Crystals of space group P4/mmm: band gaps

Calculations with TASK in GPAW gave the band gaps of 14 crystals of space group P4/mmm, which are listed here. Structural relaxation preceded these calculations and was carried out with r2SCAN. The column of mean atomic mass follows from composition alone.

```
crystal      band gap (eV)  mean atomic mass (u)
LaLuAl2O6              4.6                 46.38
Mg5ZnO6                4.6                 23.57
LaYAl2O6               4.5                 37.78
CaHgF4                 4.3                 52.78
LaAl2BiO6              4.2                 49.78
Ba2SeS                 3.5                 96.42
Sr2HfTiO6              3.4                 49.76
Ba2HfTiO6              3.2                 59.70
Mg5CdO6                2.9                 27.49
Ba2TiSnO6              2.6                 53.72
BaSrTi2O6              2.6                 41.67
Ba3ZrTi2O9             2.6                 49.53
CaMnO2                 1.5                 31.75
Sn2Pb2TeSe3            0.0                127.04
```

No consistent relation between the band gap and the mean atomic mass is apparent here. For the 3 crystals that contain aluminium, the mean band gap is 4.4 eV. For the remaining crystals it is 2.8 eV.